**Crystals that contain bismuth: elastic constant C11, elastic constant C44 and mean nearest-neighbour distance**

I calculated the elastic constant C11, elastic constant C44 and mean nearest-neighbour distance for 18 crystals that contain bismuth with SevenNet-l3i5, using SevenNet 0.13.0, and list the results below.

| crystal | structure | C11 (GPa) | C44 (GPa) | mean nearest-neighbour distance (Å) |
|---|---|---|---|---|
| CuBiO2 | P4mm | 118.74 | 5.43 | 2.123 |
| BaCd2BiSb | P3m1 | 39.58 | 6.29 | 3.088 |
| NaLiBi2O6 | R3 | 145.11 | 9.26 | 2.157 |
| TlBiSeS | P4/mmm | 64.57 | 10.82 | 2.976 |
| Ba6GaBiO2 | P4/mmm | 47.05 | 12.07 | 2.988 |
| Hf6BiSb | P-6m2 | 125.54 | 12.18 | 3.104 |
| Ag3Bi2SbSe6 | P-3m1 | 82.88 | 15.59 | 2.903 |
| LaTi2BiO6 | P4/mmm | 279.29 | 19.11 | 2.129 |
| CdBiO3 | R3 | 166.68 | 25.89 | 2.216 |
| Cd2BiSbO6 | R3 | 188.01 | 30.05 | 2.117 |
| Ba6Na2BiSbO12 | R-3 | 135.58 | 35.03 | 2.297 |
| LiHf2BiO6 | R3 | 187.11 | 49.37 | 2.100 |
| LuScBi2O6 | P3m1 | 168.13 | 56.46 | 2.266 |
| GaBiTeO6 | P312 | 235.99 | 62.18 | 2.012 |
| Ba2ScBiO6 | P4/mmm | 226.10 | 63.79 | 2.279 |
| LuScAlBiO6 | R3 | 269.47 | 64.18 | 2.041 |
| Al4GaBi3O12 | R3 | 291.23 | 66.00 | 1.983 |
| Ga2InBiO6 | P-3m1 | 207.45 | 83.15 | 2.034 |

Of all entries, Hf6BiSb shows the largest mean nearest-neighbour distance (3.104 Å) and Al4GaBi3O12 the smallest (1.983 Å). Crystals with a larger mean nearest-neighbour distance mostly have a lower elastic constant C11. Ba2ScBiO6 goes against this. Its mean nearest-neighbour distance is larger than that of CuBiO2 (2.279 Å against 2.123 Å), yet its elastic constant C11 is higher (226.10 GPa against 118.74 GPa).